This screening covered 7 films with (100) faces. Their band gap, ionisation energy and electron affinity were computed with HSE06@PBE in GPAW 26.7.0 and are collected in the table. The crystal structures used here had been relaxed beforehand with PBEsol.

```
crystal        crystal structure                     film  band gap (eV)  ionisation energy (eV)  electron affinity (eV)
Si3GeSn2(100)               Imm2          4.1 Å, H-capped            2.1                    5.23                   3.118
GaIn4P5(100)                Imm2                    4.1 Å            2.4                    5.84                   3.459
Al5As2P3(100)               Imm2                    7.9 Å            2.0                    6.06                   4.044
BaZrS3(100)                 Pnma                   14.2 Å            2.3                    6.56                   4.277
YAlO3(100)                  Pnma                    8.0 Å            5.2                    7.55                   2.394
Al3GaO6(100)                   –  12 Å, Ga at the surface            5.5                    8.50                   2.973
SiO2(100)                   P2_1                    4.4 Å            7.4                    9.72                   2.357
```

SiO2(100) has the highest ionisation energy in the set, at 9.72 eV, while the lowest ionisation energy belongs to Si3GeSn2(100), at 5.23 eV. In this set, a higher ionisation energy generally comes with a larger band gap, although the relation is not strict. The trend has exceptions. Al5As2P3(100) has a higher ionisation energy than Si3GeSn2(100) (6.06 eV against 5.23 eV), yet its band gap, 2.0 eV, is smaller than that of Si3GeSn2(100), 2.1 eV. Averaged over the 3 crystals that contain oxygen, the ionisation energy is 8.59 eV. For the remaining crystals the mean is 5.92 eV.